### Crystals of three elements: basal-plane product of resistivity and mean free path and bulk modulus

This screening covers 6 crystals of three elements. For each crystal, the basal-plane product of resistivity and mean free path and bulk modulus were computed at the PBEsol level using the unnamed plane-wave code.

```
crystal,basal-plane product of resistivity and mean free path (×10⁻¹⁶ Ω m²),bulk modulus (GPa)
In2Au2Sn (P-3m1),9.135,70
AlMoC2 (P-6m2),16.091,232
ZrTiC2 (P4/mmm),26.820,244
Sc2GaC2 (I4/mmm),13.362,133
Ti2InCu (I4/mmm),5.562,123
TaMoC2 (R3m),10.515,244
```

In this table, basal-plane product of resistivity and mean free path and bulk modulus mostly rise together. A few crystals may depart from this. AlMoC2 and TaMoC2 run against this trend. AlMoC2 has the larger basal-plane product of resistivity and mean free path (16.091 ×10⁻¹⁶ Ω m² against 10.515 ×10⁻¹⁶ Ω m²). Yet its bulk modulus is lower, at 232 GPa against 244 GPa.